# Calculated density of states near the Fermi level and substitution energy of nickel-doped crystals

Consider the following 10 nickel-doped crystals. Their density of states near the Fermi level and substitution energy were calculated using VASP at the r2SCAN level, and the results are given in the table.

```
crystal  crystal structure                      defect  DOS within 0.4 eV of the Fermi level (states/eV per atom)  substitution energy (eV)
Y3Pd4                  R-3  Ni-doped, cell of 28 atoms                                                      0.489                       1.2
Zr2Rh               I4/mcm  Ni-doped, cell of 24 atoms                                                      1.189                       0.8
PtMo3                Pm-3n  Ni-doped, cell of 32 atoms                                                      0.971                       0.6
Ir3Mo             P6_3/mmc  Ni-doped, cell of 24 atoms                                                      0.645                       0.6
AlPt3               I4/mcm  Ni-doped, cell of 32 atoms                                                      0.524                       0.5
PdSe2                 Pa-3  Ni-doped, cell of 24 atoms                                                      0.571                       0.2
ZrTiSi4               Amm2  Ni-doped, cell of 30 atoms                                                      0.274                      -0.1
FePdSi4               R-3m  Ni-doped, cell of 24 atoms                                                      0.415                      -0.2
AlCu                  C2/m  Ni-doped, cell of 30 atoms                                                      0.196                      -0.9
WN                 WC type  Ni-doped, cell of 36 atoms                                                      0.425                      -1.5
```

Crystals with a higher substitution energy tend, on the whole, to have a higher density of states near the Fermi level as well. This does not hold for every pair. Although the substitution energy of Ni-doped Y3Pd4 (1.2 eV) is higher than that of Ni-doped PtMo3 (0.6 eV), the density of states near the Fermi level of Ni-doped Y3Pd4 is lower: 0.489 states/eV per atom against 0.971 states/eV per atom. Of all the crystals listed, Ni-doped Y3Pd4 has the highest substitution energy (1.2 eV) and Ni-doped WN the lowest (-1.5 eV).